## Comparison of films with (001) faces by electron affinity, mean nearest-neighbour distance, minimum direct gap and ionisation energy

The table lists the electron affinity, mean nearest-neighbour distance, minimum direct gap and ionisation energy of 8 films with (001) faces, calculated with PBEsol in the unnamed code.

| crystal | crystal structure | film | electron affinity (eV) | mean nearest-neighbour distance (Å) | minimum direct gap (eV) | ionisation energy (eV) |
|---|---|---|---|---|---|---|
| AgIO4(001) | I4_1/a | 5.8 Å | 6.8 | 1.88 | 0.79 | 6.983 |
| GaInO3(001) | C2/m | 17.7 Å | 5.9 | 1.90 | 0.63 | 6.525 |
| TiO2(001) | – | 7 Å, O at the surface | 4.7 | 1.92 | 1.91 | 6.257 |
| SnO2(001) | Pbcn | 7.9 Å | 6.6 | 2.02 | 0.71 | 7.280 |
| Sr3SiO(001) | Pnma | 7.0 Å | 1.8 | 2.57 | 0.18 | 1.979 |
| Na3SbSe4(001) | I-43m | 14.8 Å | 4.5 | 2.69 | 1.10 | 5.649 |
| InSb(001) | Pa-3 | 7.9 Å | 4.0 | 2.79 | 0.71 | 4.459 |
| PbTe(001) | – | 10 Å, Pb at the surface | 3.8 | 3.13 | 0.76 | 4.528 |

- PbTe(001) has the largest mean nearest-neighbour distance in the table, at 3.13 Å, and AgIO4(001) the smallest, at 1.88 Å.
- Crystals with a larger mean nearest-neighbour distance tend to have a smaller electron affinity.
- Compared with Sr3SiO(001), InSb(001) has a larger mean nearest-neighbour distance (2.79 Å against 2.57 Å) but a larger electron affinity (4.0 eV against 1.8 eV), contrary to the trend.